## Crystals that contain lead: density of states near the Fermi level and density

The following table gives calculated density of states near the Fermi level and density for 10 crystals that contain lead. The calculations used PBEsol and were carried out with VASP.

| crystal | structure | DOS within 0.2 eV of the Fermi level (states/eV per atom) | density (g/cm³) |
|---|---|---|---|
| Lu3PbC | Pm-3m | 0.42 | 11.76 |
| FeGePb | Ima2 | 0.65 | 10.69 |
| GePb6C | Pm | 0.46 | 9.99 |
| Ga5Pb3 | C222 | 0.44 | 8.70 |
| Li2CuPb | F-43m | 0.26 | 7.37 |
| Li2InPb | Heusler | 0.33 | 6.93 |
| Ti2Pb2P3F3 | Pmmm | 0.48 | 6.32 |
| SiSn2Pb | P3m1 | 0.18 | 6.12 |
| Si5GePb2 | Cm | 0.10 | 5.34 |
| Si3Pb | P2/m | 0.12 | 5.05 |

Across the table, the density mostly rises with the density of states near the Fermi level, though not in every case. Ti2Pb2P3F3 and Lu3PbC run against the tendency: with a density of states near the Fermi level of 0.48 states/eV per atom against 0.42 states/eV per atom, Ti2Pb2P3F3 has the higher density of states near the Fermi level, whereas its density, 6.32 g/cm³ against 11.76 g/cm³, is lower. For the 3 crystals that contain silicon, the density averages 5.50 g/cm³. The other crystals average 8.82 g/cm³.